For 6 crystals that contain sulfur, the mean nearest-neighbour distance and minimum direct gap were computed at the rev-vdW-DF2 level with CP2K 2026.2. The values are given in the table. Values of the mean atomic mass were taken from the formula of each crystal rather than from the calculations.

```
crystal     structure  mean atomic mass (u)  mean nearest-neighbour distance (Å)  minimum direct gap (eV)
Bi2Te2S           R3m                141.04                                 3.02                     0.40
CdPb2SeS2       P-3m1                111.65                                 2.92                     0.71
LuTlS2           R-3m                110.87                                 2.82                     2.42
GaIn3Se2S2       P3m1                 79.53                                 2.58                     0.21
LiNbS2       P6_3/mmc                 40.99                                 2.52                     1.61
Zn2CdS3         I-4m2                 56.56                                 2.39                     1.39
```

Crystals with a larger mean nearest-neighbour distance mostly showed a higher mean atomic mass as well. One deviation concerned LiNbS2 and Zn2CdS3. Although LiNbS2 had the larger mean nearest-neighbour distance, with 2.52 Å against 2.39 Å, its mean atomic mass (40.99 u) was lower than that of Zn2CdS3 (56.56 u). The largest mean nearest-neighbour distance in the table was found for Bi2Te2S, at 3.02 Å, and the smallest for Zn2CdS3, at 2.39 Å.